Computed volume per atom, band gap and density of some crystals of space group P1

The table below lists the volume per atom, band gap and density of 7 crystals of space group P1, as calculated with PBE+D3(BJ) in VASP. Unlike the other columns, the mean atomic mass was not calculated but taken from the formula. The band gaps obtained with PBE+D3(BJ) are, in most cases, smaller than the measured ones.

```
crystal,volume per atom (Å³),mean atomic mass (u),band gap (eV),density (g/cm³)
MgH16Cl2O8,11.33,8.9,3.78,1.3
SiC,12.16,20.0,0.00,2.7
Al,15.85,27.0,0.00,2.8
Sc12H,23.11,41.6,0.00,3.0
Si8GeSb3S2,21.41,51.9,0.00,4.0
As10Se12S3,27.92,71.7,0.14,4.3
Ba7Ti8O24,13.48,44.3,0.00,5.5
```

The largest volume per atom in the table belongs to As10Se12S3, at 27.92 Å³, and the smallest to MgH16Cl2O8, at 11.33 Å³. By and large, volume per atom and mean atomic mass rise together in this table, with a larger volume per atom usually meaning a higher mean atomic mass. Not every pair fits, however. For Al and Ba7Ti8O24 the volume per atom is 15.85 Å³ and 13.48 Å³, and the mean atomic mass is 27.0 u and 44.3 u, so the larger volume per atom here goes with the lower mean atomic mass.